Table of Poisson's ratio and birefringence, crystals that contain tin

This memo covers 10 crystals that contain tin. For each, Poisson's ratio and birefringence were calculated with PBEsol, using VASP.

```
crystal,structure,Poisson's ratio,"birefringence, extraordinary less ordinary index"
SnSiO4,F-43m,0.403,0.000
Mg4ZrSnO8,F-43m,0.316,0.000
MgHfZnSnO6,R3,0.293,-0.042
Si5SnN8,I-4,0.289,0.002
SrSn2PbO6,P4/mmm,0.263,-0.044
ZrNiSn,half-Heusler,0.253,0.000
Ba3ZrSn2O9,P-3m1,0.246,-0.003
Mg4SnN4,P-43m,0.226,0.000
SiSnC2,P3m1,0.220,0.150
Si7SnC8,F-43m,0.188,0.000
```

The Poisson's ratio ranges from 0.188 for Si7SnC8 to 0.403 for SnSiO4. There is no clear trend between the birefringence and the Poisson's ratio here.